Computed distance to the site's neighbours and change in volume per atom of point defects in crystals that contain germanium

Let's start with the table. It holds the distance to the site's neighbours and change in volume per atom of 9 point defects in crystals that contain germanium, all computed with r2SCAN+SOC in the unnamed plane-wave code.

```
crystal     crystal structure                      defect  mean distance to neighbours (Å)  change in volume (%)
CaAu2Ge2               I4/mmm  Sb-doped, cell of 25 atoms                            2.829                 2.460
WSiGe                    I4mm                      20% In                            2.771                 4.286
ZnGeSb2                 I-42d  Cd-doped, cell of 32 atoms                            2.764                 1.359
ZnGeAs2                 I-42d  Te-doped, cell of 32 atoms                            2.679                 2.760
NiPd2IrGe2             P4/nmm                      25% In                            2.659                 4.493
Na2Ge3P3                 C2/m  Sb-doped, cell of 48 atoms                            2.641                 1.238
MgGeP2                  I-42d  In-doped, cell of 40 atoms                            2.526                 1.337
SiGe4Sn                  P3m1  Al-doped, cell of 24 atoms                            2.476                 0.431
ZnGeO3                    R3c  Si-doped, cell of 40 atoms                            1.828                -1.420
```

The change in volume per atom and the distance to the site's neighbours mostly go up together here. Where the change in volume per atom is larger, the distance to the site's neighbours is usually larger too. Not every pair fits. For NiPd2IrGe2 with 25% In the change in volume per atom is 4.493 % and for Sb-doped CaAu2Ge2 it is 2.460 %, so NiPd2IrGe2 with 25% In is ahead there. Its distance to the site's neighbours, however, is smaller: 2.659 Å for NiPd2IrGe2 with 25% In, 2.829 Å for Sb-doped CaAu2Ge2. The change in volume per atom is largest for NiPd2IrGe2 with 25% In (4.493 %) and smallest for Si-doped ZnGeO3 (-1.420 %).